**Results: minimum direct gap and effective electron mass for crystals that contain tin**

This table holds the minimum direct gap and effective electron mass of 7 crystals that contain tin, calculated with vdW-DF-cx in SIESTA. The geometries come from an earlier relaxation with PBEsol. I did not calculate the mean atomic mass. It is fixed by the formula of each crystal.

| crystal | structure | minimum direct gap (eV) | mean atomic mass (u) | electron mass (mₑ) |
|---|---|---|---|---|
| BaCaSn2O6 | P4/mmm | 1.68 | 51.08 | 0.2 |
| Mg2SiSnN4 | I-4 | 2.59 | 31.43 | 0.3 |
| Si2SnPbO8 | Pm | 0.66 | 42.51 | 0.3 |
| Si2GeSnO8 | Pm | 2.11 | 31.29 | 0.3 |
| Ca2ZrSnO6 | P4/mmm | 3.61 | 38.61 | 0.4 |
| Ba4Zr3SnO12 | P4/mmm | 2.93 | 56.68 | 0.6 |
| SnC2O6 | C2 | 3.26 | 26.53 | 0.7 |

SnC2O6 has the largest effective electron mass in the table, 0.7 mₑ, and BaCaSn2O6 has the smallest effective electron mass, 0.2 mₑ. On the whole, the minimum direct gap is larger where the effective electron mass is larger. An exception is Si2SnPbO8: its effective electron mass is larger than that of BaCaSn2O6 (0.3 mₑ against 0.2 mₑ), yet its minimum direct gap is smaller (0.66 eV against 1.68 eV). Taking only the 3 crystals that contain silicon, I get a mean effective electron mass of 0.3 mₑ, against 0.5 mₑ for all other entries.